We calculated the minimum direct gaps of 11 crystals of three elements. The method was HSE06@PBE. The program was GPAW. The results are collected in the table below. The structures used here were not relaxed with the same method. They were relaxed beforehand with PBE. One column is different from the others. The mean atomic mass comes from the formula, not from the calculations.

```
crystal   structure  mean atomic mass (u)  minimum direct gap (eV)
LiAsF6          R-3                 24.48                    7.441
K2IBr        P4/mmm                 71.25                    4.235
CsGaF4        I-4m2                 46.44                    7.863
LiTaO3       P4/mbm                 47.18                    4.532
Ga2SiO5        Pnnm                 30.94                    4.967
AlIn2P3        P3m1                 58.26                    1.770
Ga3In2P5         Cm                 59.37                    1.727
Cs2RbI3      I4/mmm                122.00                    4.700
HfSi2O6          C2                 36.74                    6.976
Zr3HfSe8       Pmm2                 90.33                    1.379
CaY2S4       spinel                 49.45                    3.636
```

The minimum direct gap is largest for CsGaF4. Its value is 7.863 eV. The minimum direct gap is smallest for Zr3HfSe8. Its value is 1.379 eV. The minimum direct gap and the mean atomic mass tend to move in opposite directions. Where the minimum direct gap is larger, the mean atomic mass is usually lower. A few crystals may not follow this.

Here is one exception. The minimum direct gap of Cs2RbI3 is 4.700 eV, and that of AlIn2P3 is 1.770 eV. So Cs2RbI3 has the larger minimum direct gap. But the mean atomic mass of Cs2RbI3 is higher: 122.00 u, compared with 58.26 u for AlIn2P3. CsGaF4 and Ga2SiO5 give a further exception. Look first at the minimum direct gap. CsGaF4 has 7.863 eV, and Ga2SiO5 has 4.967 eV. Now look at the mean atomic mass. CsGaF4 has 46.44 u, and Ga2SiO5 has 30.94 u. So the mean atomic mass of CsGaF4 is higher, even though its minimum direct gap is larger.